**Calculated minimum optical phonon frequency, mean nearest-neighbour distance, density and maximum zone-centre phonon frequency without LO shift of crystals of space group Imm2**

Calculations with SevenNet-l3i5 in SevenNet 0.13.0 give the minimum optical phonon frequency, mean nearest-neighbour distance, density and maximum zone-centre phonon frequency without LO shift of the 7 crystals of space group Imm2 listed below.

| crystal | min. optical phonon at Γ (cm⁻¹) | mean nearest-neighbour distance (Å) | density (g/cm³) | max. phonon at Γ, no LO shift (cm⁻¹) |
|---|---|---|---|---|
| ZrHfCrN3 | 102 | 2.00 | 9.110 | 746.2 |
| CrPd3Rh5 | 83 | 2.63 | 11.279 | 212.1 |
| Hf2SiGeO8 | -152 | 1.88 | 7.483 | 833.9 |
| SrRu2PbO6 | 72 | 2.11 | 7.773 | 545.1 |
| Al2Ga3As2P3 | 63 | 2.40 | 3.850 | 407.3 |
| BaSrCuO3 | 96 | 2.18 | 5.705 | 481.1 |
| YScGaN3 | -153 | 2.21 | 5.577 | 593.5 |

The mean nearest-neighbour distance ranges from 1.88 Å for Hf2SiGeO8 to 2.63 Å for CrPd3Rh5. The mean nearest-neighbour distance and the maximum zone-centre phonon frequency without LO shift tend to move in opposite directions: a larger mean nearest-neighbour distance usually comes with a lower maximum zone-centre phonon frequency without LO shift. The tendency does not hold for YScGaN3 and SrRu2PbO6. The mean nearest-neighbour distance of YScGaN3 is larger (2.21 Å against 2.11 Å), but its maximum zone-centre phonon frequency without LO shift is higher (593.5 cm⁻¹ against 545.1 cm⁻¹). Negative entries in the table denote imaginary phonon frequencies. Where they occur, the structure is not stable in the form given.